For 7 crystals that contain aluminium, the table lists formation energy and band gap as calculated at the r2SCAN level in VASP. Note on the table: the mean atomic mass is taken from the formula and is not a calculated quantity.

\begin{tabular}{lrrrr}
\hline
crystal & structure & formation energy (eV/atom) & band gap (eV) & mean atomic mass (u) \\
\hline
AlGaAsN & P1 & -0.42 & 0.000 & 46.4 \\
Al2InAs2P & P3m1 & -0.55 & 1.817 & 58.3 \\
AlNiAgPt & Pmmm & -0.39 & 0.000 & 97.2 \\
TaAlPt & half-Heusler & -0.79 & 0.825 & 134.3 \\
ZnAl2SiN4 & Pm & -1.27 & 3.007 & 25.4 \\
ScAlIn2O6 & Cm & -2.59 & 2.902 & 39.8 \\
ZrHfAl6 & Cmcm & -0.49 & 0.000 & 54.0 \\
\hline
\end{tabular}

At the top end of formation energy is AlNiAgPt with -0.39 eV/atom. At the bottom end is ScAlIn2O6 with -2.59 eV/atom. On the whole, the band gap falls as the formation energy rises, though not for every pair. Al2InAs2P and TaAlPt go against this: Al2InAs2P has the higher formation energy of the two (-0.55 eV/atom against -0.79 eV/atom), yet its band gap is larger (1.817 eV against 0.825 eV).